**Computed layer spacing, work function and mean nearest-neighbour distance of selected sheets that contain titanium**

The table lists the layer spacing, work function and mean nearest-neighbour distance of 13 sheets that contain titanium, calculated with rVV10 in the unnamed plane-wave code.

```
crystal,form,layer spacing (Å),work function (eV),mean nearest-neighbour distance (Å)
HfTiSe4,2 layers,6.1577,5.5,2.62
Ti2TaSe6,2 layers,6.1908,5.2,2.59
TiSnSe4,2 layers,6.1832,5.9,2.63
TiFeI6,2 layers,6.5897,5.3,2.79
Hf3TiTe8,2 layers,6.9534,5.0,2.87
HfTi2Se6,2 layers,6.1479,5.4,2.61
Zr3TiTe8,2 layers,6.9790,5.0,2.88
Zr2TiTe6,2 layers,6.7619,5.0,2.87
Zr2TiWTe8,2 layers,6.7806,4.9,2.82
TiS5,3 layers,6.4247,5.4,2.29
TiNbSe,2 layers,10.0568,4.5,2.70
TiSeS,5 layers,5.9547,5.6,2.49
Ti2Te2C,2 layers,6.6371,4.7,2.40
```

TiNbSe has the largest layer spacing in the table (10.0568 Å), and TiSeS has the smallest layer spacing (5.9547 Å). The data show a general trend of layer spacing falling with increasing work function. Hf3TiTe8 deviates from this trend: its work function (5.0 eV) exceeds that of Ti2Te2C (4.7 eV), yet its layer spacing (6.9534 Å) is larger than that of Ti2Te2C (6.6371 Å). The tendency is also broken by TiSnSe4 relative to HfTi2Se6: work function of 5.9 eV against 5.4 eV, but layer spacing of 6.1832 Å against 6.1479 Å, so the layer spacing of TiSnSe4 is larger despite its larger work function.